The table below lists lattice parameter b and density for 15 crystals of space group P-1 that contain oxygen, all calculated with SevenNet-l3i5+D3(BJ) in SevenNet 0.13.0.

```
crystal,b (Å),density (g/cm³)
Ca4Hf3SnO12,5.7282,6.60
ZrHfTi2O8,5.6289,5.87
NaAs3H2O9,7.5875,3.70
Hf2SiSnO8,5.5177,7.79
K2AgAuO4,5.6350,5.94
In2PO5,6.4212,5.55
CuH2SO5,5.1928,3.33
Ca4HfSn3O12,5.7237,5.83
Zr2HfTiO8,5.7521,6.04
H3C4S2NO,5.3563,1.76
SiGe2SnO8,5.3223,5.96
Al2PO5,5.9891,3.46
Mg2B2O5,6.1817,2.89
SiGeSn2O8,5.3957,6.19
Hf2N2O,5.7718,10.71
```

In this table, the density and the lattice parameter b show no clear relation to each other. For the lattice parameter b, the extremes are NaAs3H2O9 (7.5875 Å) and CuH2SO5 (5.1928 Å).